**Distance to the site's neighbours and substitution energy for a set of gold-doped crystals**

The table below lists the distance to the site's neighbours and substitution energy of 19 gold-doped crystals, calculated with r2SCAN in VASP.

| crystal | crystal structure | defect | mean distance to neighbours (Å) | substitution energy (eV) |
|---|---|---|---|---|
| ZrAg | P4/nmm | Au-doped, cell of 32 atoms | 3.1286 | −1.010 |
| SrCu2As2 | I4/mmm | Au-doped, cell of 25 atoms | 2.6282 | 0.291 |
| AlPtMo6 | Pm-3 | Au-doped, cell of 32 atoms | 2.8089 | 1.265 |
| LiPd2Sn | Heusler | Au-doped, cell of 32 atoms | 2.7506 | 1.105 |
| InCu2Ag3 | P-6m2 | Au-doped, cell of 24 atoms | 2.9184 | −0.263 |
| Ga5Pd | I4/mcm | Au-doped, cell of 24 atoms | 2.7259 | 1.289 |
| Co3IrSi4 | R3 | Au-doped, cell of 32 atoms | 2.6339 | 3.012 |
| CaMg3 | Fm-3m | Au-doped, cell of 32 atoms | 3.0156 | −0.777 |
| Cd3Hg3Te4Se2 | Cm | Au-doped, cell of 24 atoms | 2.7059 | 0.657 |
| Y3Pd4 | R-3 | Au-doped, cell of 28 atoms | 2.9803 | 0.133 |
| Zr2Rh | I4/mcm | Au-doped, cell of 24 atoms | 2.8573 | 0.442 |
| Ta2O5 | Cmmm | Au-doped, cell of 28 atoms | 1.9832 | 13.201 |
| Mg3CuO4 | Pm-3m | Au-doped, cell of 32 atoms | 2.2550 | 8.800 |
| V3Pd | Pm-3n | Au-doped, cell of 32 atoms | 2.7014 | 0.314 |
| Pd2Si | antifluorite | Au-doped, cell of 24 atoms | 2.5183 | 1.171 |
| CuPt7 | Fm-3m | Au-doped, cell of 32 atoms | 2.7848 | 0.541 |
| Al4CuPt3 | R3 | Au-doped, cell of 32 atoms | 2.6534 | −0.082 |
| HfPd2 | I4/mmm | Au-doped, cell of 27 atoms | 2.8523 | −0.062 |
| CdS | rock salt | Au-doped, cell of 32 atoms | 2.6807 | 2.095 |

The smallest distance to the site's neighbours belongs to Au-doped Ta2O5, at 1.9832 Å. The largest belongs to Au-doped ZrAg, at 3.1286 Å. As a rule, a larger distance to the site's neighbours goes with a lower substitution energy in this table, with some exceptions. Au-doped AlPtMo6 and Au-doped SrCu2As2 go against this. The distance to the site's neighbours of Au-doped AlPtMo6 is larger (2.8089 Å against 2.6282 Å), but its substitution energy is higher than that of Au-doped SrCu2As2 (1.265 eV against 0.291 eV). Au-doped CuPt7 and Au-doped Al4CuPt3 go against the tendency as well: Au-doped CuPt7 has the larger distance to the site's neighbours (2.7848 Å against 2.6534 Å), yet its substitution energy of 0.541 eV is higher than the −0.082 eV of Au-doped Al4CuPt3.

All defects here are neutral. Their energies refer to atoms exchanged with the pure elements.